# Poisson's ratio and minimum optical phonon frequency of crystals that contain silicon

The table summarizes the Poisson's ratio and minimum optical phonon frequency computed for 13 crystals that contain silicon, using the LDA method as implemented in the unnamed plane-wave code.

| crystal | structure | Poisson's ratio | min. optical phonon at Γ (cm⁻¹) |
|---|---|---|---|
| Si7Ge3 | Cm | 0.22 | 91 |
| SiSn3C4 | P-43m | 0.23 | 142 |
| Si2Ge3C | I-4m2 | 0.23 | 88 |
| CaCoNiSi2 | I-4m2 | 0.28 | 199 |
| NiRuSi2 | P2_1 | 0.31 | 143 |
| LuNbSiGeO8 | I-4m2 | 0.31 | 95 |
| ScNbSiGeO8 | I-4m2 | 0.31 | 104 |
| YNbSiGeO8 | I-4m2 | 0.31 | 87 |
| TiSi5N8 | I-4 | 0.32 | 128 |
| YNbSiGeS8 | I-4m2 | 0.32 | -75 |
| Ti2Pt2SiGe | P-4m2 | 0.33 | 115 |
| CaSiF6 | Fm-3m | 0.33 | -33 |
| Zn2Si | antifluorite | 0.38 | 138 |

Among the crystals listed, CaCoNiSi2 exhibits the highest minimum optical phonon frequency, at 199 cm⁻¹, while YNbSiGeS8 exhibits the lowest, at -75 cm⁻¹. No clear relation between minimum optical phonon frequency and Poisson's ratio is apparent in this set. Si2Ge3C and YNbSiGeO8 have nearly the same minimum optical phonon frequency (88 cm⁻¹ and 87 cm⁻¹) but clearly different Poisson's ratios (0.23 and 0.31).

Negative entries in the table denote imaginary phonon frequencies, which indicate that the structure is not stable in this form.